Below are the maximum zone-centre phonon frequency without LO shift, lattice parameter c, bulk modulus and shear modulus for 6 crystals of space group C222 that contain ruthenium. I obtained every value from PET-OMat-S calculations run in UPET.

```
crystal        max. phonon at Γ, no LO shift (cm⁻¹)   c (Å)  bulk modulus (GPa)  shear modulus (GPa)
Zr2CoNi2RuSi4                                   481  5.3616              171.53                79.73
Hf2CoRu3Si4                                     503  5.6398              192.29                78.53
NiCu2Ru3Mo2                                     240  5.2538              233.68                65.24
NiCu2Ir2Ru3                                     240  5.2687              241.24               100.89
Zr2Ni2IrRuSi4                                   499  5.4101              177.87                77.04
Co2NiCu2Ru3                                     268  5.1639              193.57                88.79
```

- Hf2CoRu3Si4 comes out with the largest lattice parameter c in the table, 5.6398 Å, while the smallest lattice parameter c, 5.1639 Å, belongs to Co2NiCu2Ru3.
- I see a general tendency for a higher maximum zone-centre phonon frequency without LO shift to go with a larger lattice parameter c.
- The trend fails for Co2NiCu2Ru3 and NiCu2Ir2Ru3. Co2NiCu2Ru3 leads in maximum zone-centre phonon frequency without LO shift, 268 cm⁻¹ to 240 cm⁻¹, and yet its lattice parameter c of 5.1639 Å is smaller than the 5.2687 Å of NiCu2Ir2Ru3.
- I split the table: the mean lattice parameter c is 5.4705 Å for the 3 crystals that contain silicon and 5.2288 Å for the remaining ones.